The table lists change in volume per atom, distance to the site's neighbours and density of states near the Fermi level for 11 point defects in crystals that contain niobium. All values were calculated with HSE06 in the unnamed plane-wave code.

| crystal | crystal structure | defect | change in volume (%) | mean distance to neighbours (Å) | DOS within 0.4 eV of the Fermi level (states/eV per atom) |
|---|---|---|---|---|---|
| Nb3In | Pm-3n | Al-doped, cell of 32 atoms | -0.75 | 2.87 | 1.027 |
| Nb3Si | Pm-3n | Sb-doped, cell of 32 atoms | 1.48 | 2.93 | 0.839 |
| NbIr | P4/mmm | V-doped, cell of 32 atoms | -0.61 | 2.73 | 0.636 |
| Nb3Ir | Pm-3n | 25% Pt | 0.36 | 2.89 | 0.589 |
| NbS | NiAs type | N-doped, cell of 36 atoms | -1.25 | 2.29 | 0.494 |
| NbTe2 | C2/m | Se-doped, cell of 27 atoms | -0.58 | 2.59 | 0.327 |
| Nb3Se4 | P6_3/m | P-doped, cell of 42 atoms | -1.11 | 2.61 | 0.307 |
| NbC | rock salt | Bi-doped, cell of 32 atoms | 2.89 | 2.33 | 0.261 |
| Nb2Al3Cu | P6_3/mmc | 16.7% Pd | 0.56 | 2.51 | 0.245 |
| NbWSi2C4 | P3m1 | N-doped, cell of 32 atoms | -0.57 | 2.06 | 0.188 |
| Ba2Nb5O9 | P4/mmm | La-doped, cell of 32 atoms | -0.65 | 2.85 | 0.136 |

Bi-doped NbC has the largest change in volume per atom in the table, 2.89 %. N-doped NbS has the smallest change in volume per atom, -1.25 %. No clear link between density of states near the Fermi level and change in volume per atom appears here.